# Volume per atom, bulk modulus, elastic constant C11 and Young's modulus of crystals that contain copper

For 9 crystals that contain copper, the volume per atom, bulk modulus, elastic constant C11 and Young's modulus were calculated with PET-OMat-S+D3(BJ). The calculations were done in UPET 0.3.1. The table shows the results. We should keep one limit in mind. These calculations cannot tell whether each crystal can actually be made. Some are only known on paper.

\begin{tabular}{lrrrrr}
\hline
crystal & structure & volume per atom (Å³) & bulk modulus (GPa) & C11 (GPa) & Young's modulus (GPa) \\
\hline
Cu2GeCl6 & R-3 & 21.2 & 20.5 & 55 & 34.58 \\
LuCuBiI & P3m1 & 29.2 & 32.9 & 39 & 5.60 \\
K3Cr2CuO8 & P-3m1 & 14.6 & 49.2 & 88 & 57.49 \\
Ga5CuS8 & P-42m & 20.2 & 50.9 & 81 & 81.96 \\
ZnCu2GeSe4 & I-4 & 21.6 & 66.4 & 89 & 71.77 \\
ScCd2CuS4 & I-42m & 22.7 & 67.7 & 77 & 36.78 \\
Cu2S & antifluorite & 13.6 & 128.0 & 153 & 75.24 \\
ScInCu2O4 & R-3m & 13.3 & 133.6 & 187 & 106.16 \\
AlInCu2O4 & R-3m & 11.9 & 144.9 & 193 & 117.57 \\
\hline
\end{tabular}

- The columns for elastic constant C11 and Young's modulus show a trend. The Young's modulus mostly increases as the elastic constant C11 increases.
- Comparing ZnCu2GeSe4 and Ga5CuS8 shows an exception. The elastic constant C11 is higher for ZnCu2GeSe4 (89 GPa) than for Ga5CuS8 (81 GPa). The Young's modulus, however, is lower for ZnCu2GeSe4 (71.77 GPa) than for Ga5CuS8 (81.96 GPa).
- I split the table into two groups. The 3 crystals that contain oxygen have a mean Young's modulus of 93.74 GPa. For the rest, the mean is 50.99 GPa.
- The highest Young's modulus in the table belongs to AlInCu2O4 (117.57 GPa). The lowest Young's modulus belongs to LuCuBiI (5.60 GPa).